Sheets that contain antimony compared by energy above the bulk and mean nearest-neighbour distance

Calculations with SevenNet-0+D3(BJ) in SevenNet provide the energy above the bulk and mean nearest-neighbour distance of the 11 sheets that contain antimony shown in the table below.

\begin{tabular}{lrrr}
\hline
crystal & form & energy above the bulk (J/m²) & mean nearest-neighbour distance (Å) \\
\hline
Bi3SbTe6 & single layer & 0.43 & 3.05 \\
SbI3 & 2 layers & 0.21 & 3.03 \\
BiSb3Te6 & 2 layers & 0.43 & 3.03 \\
Bi2Sb4Te7Se2 & single layer & 0.43 & 2.97 \\
Bi3SbTe4S2 & single layer & 0.41 & 2.91 \\
Sb4Te2Se3S & single layer & 0.40 & 2.86 \\
Sb2Se3 & 3 layers & 0.43 & 2.83 \\
Ga2BiSbTe6 & single layer & 0.34 & 2.74 \\
Sb2Te2O & single layer & 0.43 & 2.54 \\
CuSbPCl & 3 layers & 0.62 & 2.50 \\
NbSbN2Cl2 & single layer & 0.32 & 2.32 \\
\hline
\end{tabular}

No clear relation between the energy above the bulk and the mean nearest-neighbour distance is evident in this table. The energy above the bulk ranges from 0.21 J/m² for SbI3 to 0.62 J/m² for CuSbPCl.